Table of volume per atom, formation energy and density for crystals of space group Imm2

Calculations with PBE in VASP supplied the volume per atom, formation energy and density of the 9 crystals of space group Imm2 shown in the table. Mean atomic masses in the table follow from the formulas and are not outputs of the calculations. PBE usually gives volumes slightly larger than measured, and therefore densities slightly too low.

```
crystal      volume per atom (Å³)  formation energy (eV/atom)  density (g/cm³)  mean atomic mass (u)
AlB4Sb5                     20.48                        0.37            5.505                 67.90
Si3Ge3Pb2C2                 20.41                        0.35            6.024                 74.06
In5SbP4                     28.21                       -0.19            4.826                 81.98
Ga4InAs5                    24.88                       -0.32            5.128                 76.83
Cd3Te2Se                    33.99                       -0.51            5.467                111.90
Al2CoPt                     13.21                       -0.76            9.678                 76.99
Mg5TeSeS3                   25.80                       -1.25            2.731                 42.43
Ca6SiGeO2                   21.25                       -1.52            2.916                 37.32
HfTi3O8                     11.19                       -3.15            5.568                 37.51
```

The volume per atom ranges from 11.19 Å³ for HfTi3O8 to 33.99 Å³ for Cd3Te2Se. Crystals with a higher density generally have a smaller volume per atom. Take Cd3Te2Se and Ca6SiGeO2. The density of Cd3Te2Se is higher, 5.467 g/cm³ against 2.916 g/cm³, but its volume per atom, 33.99 Å³, is larger than that of Ca6SiGeO2, 21.25 Å³. A larger volume per atom would by itself lower the density of Cd3Te2Se relative to Ca6SiGeO2. Its atoms, however, are heavier on average (111.90 u against 37.32 u), and this makes Cd3Te2Se the denser crystal. Although their density is almost equal (5.505 g/cm³ for AlB4Sb5, 5.467 g/cm³ for Cd3Te2Se), the two crystals differ markedly in volume per atom, with 20.48 Å³ and 33.99 Å³.